Substitution energy and gap between filled and empty levels for a set of point defects in crystals that contain oxygen

Calculations with r2SCAN in VASP were carried out for 10 point defects in crystals that contain oxygen, and the resulting substitution energy and gap between filled and empty levels are collected in the table.

| crystal | crystal structure | defect | substitution energy (eV) | gap between filled and empty levels (eV) |
|---|---|---|---|---|
| TiSiO4 | F-43m | Ga-doped, cell of 24 atoms | 5.978 | 0.00 |
| TiZnO3 | R3c | Cd-doped, cell of 40 atoms | 0.959 | 3.27 |
| BaSrZr2O6 | I-42m | Ta-doped, cell of 40 atoms | 2.582 | 0.00 |
| MgO | rock salt | Ag-doped, cell of 32 atoms | 7.215 | 0.00 |
| Na2MoO4 | spinel | Li-doped, cell of 28 atoms | -0.052 | 4.76 |
| CdGeO3 | R-3c | Ga-doped, cell of 40 atoms | 0.977 | 0.00 |
| BaTiO3 | P4mm | Sr-doped, cell of 40 atoms | -0.137 | 2.25 |
| SrTiO3 | cubic perovskite | C-doped, cell of 40 atoms | 8.712 | 0.55 |
| ZrGe3O8 | Immm | Bi-doped, cell of 24 atoms | 3.681 | 0.00 |
| ZnH2O2 | – | Ni-doped, sheet, cell of 45 atoms | 0.779 | 2.36 |

Gap between filled and empty levels and substitution energy run roughly against each other: the crystals with a larger gap between filled and empty levels mostly have a lower substitution energy. Exceptions exist, such as C-doped SrTiO3 compared with Ta-doped BaSrZr2O6. The gap between filled and empty levels of C-doped SrTiO3 (0.55 eV) is larger than that of Ta-doped BaSrZr2O6 (0.00 eV), but its substitution energy (8.712 eV) is higher than 2.582 eV.